**Calculated mean nearest-neighbour distance and formation energy for crystals that contain silicon**

Below, the mean nearest-neighbour distance and formation energy of 15 crystals that contain silicon are shown. These values were obtained from LDA calculations in SIESTA 5.4.2. No calculation gives the mean atomic mass. It is read from the formula.

| crystal | structure | mean atomic mass (u) | mean nearest-neighbour distance (Å) | formation energy (eV/atom) |
|---|---|---|---|---|
| Si2Ge3SnN8 | P1 | 36 | 1.7884 | −0.69 |
| CoNiRuSi6 | Imm2 | 43 | 2.3091 | −0.46 |
| GeSiC2 | Pmm2 | 31 | 1.7727 | 0.66 |
| HfTa3Si4 | Pmm2 | 104 | 2.6189 | −0.37 |
| HfSiC2 | P6_3mc | 58 | 1.9400 | −0.07 |
| SiGe3Sn3C | P3m1 | 77 | 2.4071 | 0.55 |
| K2SiO3 | Cmcm | 26 | 2.0144 | −2.63 |
| HfSi3C4 | P3m1 | 39 | 1.9150 | −0.13 |
| WMoSi4 | P4/mmm | 65 | 2.5781 | −0.52 |
| Li2Be2SiS | P4mm | 15 | 2.3462 | −0.45 |
| IrRu3Si4 | Pm | 76 | 2.4217 | −0.65 |
| Si3Sn | I-42d | 51 | 2.5498 | 0.27 |
| NiRuSi2 | Pmn2_1 | 54 | 2.3152 | −0.65 |
| Si3Ge2C | Cmc2_1 | 40 | 2.0635 | 0.07 |
| PtIr2RuSi4 | Pm | 99 | 2.3983 | −0.71 |

A tendency is seen between mean nearest-neighbour distance and mean atomic mass. Where the mean nearest-neighbour distance is larger, the mean atomic mass is mostly higher too. Li2Be2SiS is an exception. Its mean nearest-neighbour distance is larger than that of HfSiC2 (2.3462 Å against 1.9400 Å). Yet its mean atomic mass, 15 u, is lower than that of HfSiC2, 58 u. The mean nearest-neighbour distance ranges from 1.7727 Å for GeSiC2 to 2.6189 Å for HfTa3Si4. These results do not establish that all of the crystals can be made. Some exist only on paper.